**Crystals of four elements compared by band gap on the k-point mesh, net spin moment per atom and formation energy**

We calculated the band gap on the k-point mesh, net spin moment per atom and formation energy of 10 crystals of four elements with PBE+U, running the calculations in VASP 6.6.1. The table gathers the results. A gap below 0.1 eV counts as zero. The mean atomic mass is listed for convenience. It is taken from the formula, not from the calculations.

| crystal | gap on the k-point mesh (eV) | net moment per atom (μB) | formation energy (eV/atom) | mean atomic mass (u) |
|---|---|---|---|---|
| Sr2CoO3F (P4/nmm) | 1.4 | 0.00 | -2.74 | 43.0 |
| KSrVO4 (P2_12_12_1) | 3.9 | 0.00 | -2.79 | 34.5 |
| La3Co5GeO14 (P1) | 1.5 | 0.17 | -2.26 | 43.8 |
| Rb2V2FeO7 (P-42_1m) | 2.3 | 0.33 | -2.31 | 36.7 |
| NaMnAlO4 (P6_222) | 0.3 | 0.43 | -2.24 | 24.1 |
| K3FeCuO4 (Cmcm) | 0.4 | 0.44 | -1.49 | 33.4 |
| NaCr3AgO7 (Fmmm) | 0.0 | 0.50 | -1.77 | 33.2 |
| Zn2Fe2Ir2O9 (P-3c1) | 0.0 | 0.53 | -1.41 | 51.4 |
| Mn2Ni2Ir2O9 (P-3c1) | 0.0 | 0.67 | -1.38 | 50.4 |
| EuPt2SeS2 (P4_12_12) | 0.7 | 1.17 | -1.05 | 114.2 |

A crystal with a higher formation energy will, more often than not, also have a larger net spin moment per atom. The trend breaks for La3Co5GeO14 and Rb2V2FeO7: La3Co5GeO14 has a higher formation energy (-2.26 eV/atom, against -2.31 eV/atom for Rb2V2FeO7), but the net spin moment per atom of La3Co5GeO14 is smaller, at 0.17 μB against 0.33 μB.